Each of the 14 crystals that contain antimony below appears with its Young's modulus and transverse speed of sound. The values come from calculations with PET-OMAD-S in UPET.

```json
[
  {"crystal": "In2BSb3", "structure": "I-4m2", "Young's modulus (GPa)": 59, "transverse speed of sound (km/s)": 1.94},
  {"crystal": "NbSb2", "structure": "C2/m", "Young's modulus (GPa)": 161, "transverse speed of sound (km/s)": 2.79},
  {"crystal": "GaAlSb2", "structure": "Ima2", "Young's modulus (GPa)": 70, "transverse speed of sound (km/s)": 2.38},
  {"crystal": "Ca2SbI", "structure": "R-3m", "Young's modulus (GPa)": 39, "transverse speed of sound (km/s)": 1.95},
  {"crystal": "In6SbAsP4", "structure": "C222", "Young's modulus (GPa)": 68, "transverse speed of sound (km/s)": 2.26},
  {"crystal": "Al5SbAs2P2", "structure": "R3m", "Young's modulus (GPa)": 88, "transverse speed of sound (km/s)": 3.16},
  {"crystal": "Al4BiSb2As", "structure": "I-42m", "Young's modulus (GPa)": 69, "transverse speed of sound (km/s)": 2.39},
  {"crystal": "Ca2Mg4Bi3Sb", "structure": "P3m1", "Young's modulus (GPa)": 60, "transverse speed of sound (km/s)": 2.15},
  {"crystal": "In2SbP3", "structure": "P-6m2", "Young's modulus (GPa)": 69, "transverse speed of sound (km/s)": 2.09},
  {"crystal": "Ga3InSb3N", "structure": "R3m", "Young's modulus (GPa)": 57, "transverse speed of sound (km/s)": 1.88},
  {"crystal": "SiSb2", "structure": "Pa-3", "Young's modulus (GPa)": 52, "transverse speed of sound (km/s)": 1.76},
  {"crystal": "AlB4SbAs4", "structure": "Cm", "Young's modulus (GPa)": 178, "transverse speed of sound (km/s)": 3.79},
  {"crystal": "B2SbP", "structure": "P-4m2", "Young's modulus (GPa)": 222, "transverse speed of sound (km/s)": 4.25},
  {"crystal": "Ba2Sb", "structure": "I4/mmm", "Young's modulus (GPa)": 36, "transverse speed of sound (km/s)": 1.65}
]
```

At the top of the range in transverse speed of sound stands B2SbP with 4.25 km/s. At the bottom stands Ba2Sb with 1.65 km/s. A higher Young's modulus usually goes with a higher transverse speed of sound, although the trend is not strict. Compare Ga3InSb3N with Ca2SbI: the Young's modulus of Ga3InSb3N, 57 GPa, exceeds that of Ca2SbI, 39 GPa, yet the transverse speed of sound of Ga3InSb3N, 1.88 km/s, is lower than the 1.95 km/s of Ca2SbI. Of the crystals in the table, 3 contain boron. Their mean transverse speed of sound is 3.33 km/s, against 2.22 km/s for the remainder.